Below are 6 crystals that contain magnesium. The columns give their density and volume per atom. These values come from PET-OMAD-S+D3(BJ) calculations in UPET. Mean atomic mass is taken from the formula. It is not part of the computed results.

```
crystal            density (g/cm³)  mean atomic mass (u)  volume per atom (Å³)
MgZnO2 (R-3m)                5.416                 30.42                 9.327
MgZrN2 (R-3m)                5.413                 35.89                11.008
MgGeO3 (P4mm)                4.343                 28.99                11.083
Mg6SnTe3S4 (Immm)            4.375                 55.40                21.024
Mg3AsP (Cmme)                2.764                 35.76                21.484
Mg3CdTe4 (Amm2)              4.289                 86.97                33.668
```

The volume per atom ranges from 9.327 Å³ to 33.668 Å³. The low end is MgZnO2. The high end is Mg3CdTe4. Crystals with a larger volume per atom mostly have a lower density. This is a tendency, not a strict rule. An exception: Mg6SnTe3S4 has a volume per atom of 21.024 Å³, above the 11.083 Å³ of MgGeO3. Its density, 4.375 g/cm³, is higher than the 4.343 g/cm³ of MgGeO3.